### Computed transverse speed of sound, minimum optical phonon frequency and shear modulus of crystals of space group Cm

The table lists 9 crystals of space group Cm with their transverse speed of sound, minimum optical phonon frequency and shear modulus, calculated with GFN1-xTB in tblite.

| crystal | transverse speed of sound (km/s) | min. optical phonon at Γ (cm⁻¹) | shear modulus (GPa) |
|---|---|---|---|
| B6AsN5 | 7.7 | 200.2 | 238.48 |
| Si4GeC5 | 6.1 | 184.4 | 131.61 |
| HfSi4C5 | 4.3 | 92.6 | 86.76 |
| Al4Ga2AsP5 | 3.5 | 65.7 | 36.59 |
| Al2Ga3InP6 | 3.2 | 50.0 | 36.25 |
| Ga3SbAs2P2 | 2.5 | 43.3 | 30.84 |
| Al5GaAs5P | 2.8 | 47.6 | 29.95 |
| Ge3Sn2 | 2.2 | 39.1 | 25.93 |
| AlGaInAs3 | 1.9 | 20.5 | 19.50 |

Crystals with a higher shear modulus mostly have a higher minimum optical phonon frequency as well. For Ga3SbAs2P2 and Al5GaAs5P, the shear modulus is 30.84 GPa and 29.95 GPa, and the minimum optical phonon frequency is 43.3 cm⁻¹ and 47.6 cm⁻¹. Here the crystal with the higher shear modulus has the lower minimum optical phonon frequency, against the tendency. The 5 crystals that contain gallium have a mean shear modulus of 30.63 GPa, the others one of 120.70 GPa.

Whether every crystal listed here can actually be made is not settled by these calculations, and some are purely hypothetical.